Maximum atomic spin moment and defect formation energy in oxygen vacancies

I calculated the maximum atomic spin moment and defect formation energy of 10 oxygen vacancies with PBEsol, using VASP 6.6.1, and the table lists the results.

| crystal | crystal structure | defect | max. spin moment of an atom (μB) | defect formation energy (eV) |
|---|---|---|---|---|
| Hf2TiVO8 | Pm | O vacancy (site 6 of 8), cell of 23 atoms | 0.95 | 6.4 |
| MgCoGeO4 | Imma | O vacancy (next to 1 Co, 1 Ge and 2 Mg), cell of 27 atoms | 2.51 | 4.7 |
| K3NdP2O8 | P2_1/m | O vacancy (site 6 of 6), cell of 27 atoms | 2.84 | 4.6 |
| VClO | – | O vacancy, sheet, cell of 23 atoms | 1.90 | 5.0 |
| MnCrO4 | Cmmm | O vacancy (next to 2 Cr and 1 Mn), cell of 23 atoms | 3.15 | 3.2 |
| NbVO4 | Imm2 | O vacancy (next to 1 Nb and 2 V), cell of 23 atoms | 1.55 | 5.2 |
| KLaTaFeO6 | P4mm | O vacancy (site 4 of 4), cell of 29 atoms | 3.51 | 3.5 |
| TiVO4 | P-42_1m | O vacancy (next to 2 Ti and 1 V), cell of 23 atoms | 1.36 | 3.9 |
| TaVO4 | Cmmm | O vacancy (next to 2 Ta and 1 V), cell of 23 atoms | 1.67 | 6.2 |
| V2CoO6 | C2/m | O vacancy (site 2 of 3), cell of 26 atoms | 2.25 | 3.9 |

Of the crystals listed, the O vacancy in Hf2TiVO8 has the highest defect formation energy, 6.4 eV, and the O vacancy in MnCrO4 the lowest, 3.2 eV. I see a general tendency for the maximum atomic spin moment to be smaller in crystals whose defect formation energy is higher. The tendency does not hold for the O vacancy in VClO and the O vacancy in TiVO4: with 5.0 eV the defect formation energy of the O vacancy in VClO is higher than the 3.9 eV of the O vacancy in TiVO4, while the maximum atomic spin moment of the O vacancy in VClO, 1.90 μB, is larger than that of the O vacancy in TiVO4, 1.36 μB. Averaged over the 6 crystals that contain vanadium, the defect formation energy comes to 5.1 eV, against 4.0 eV for the rest.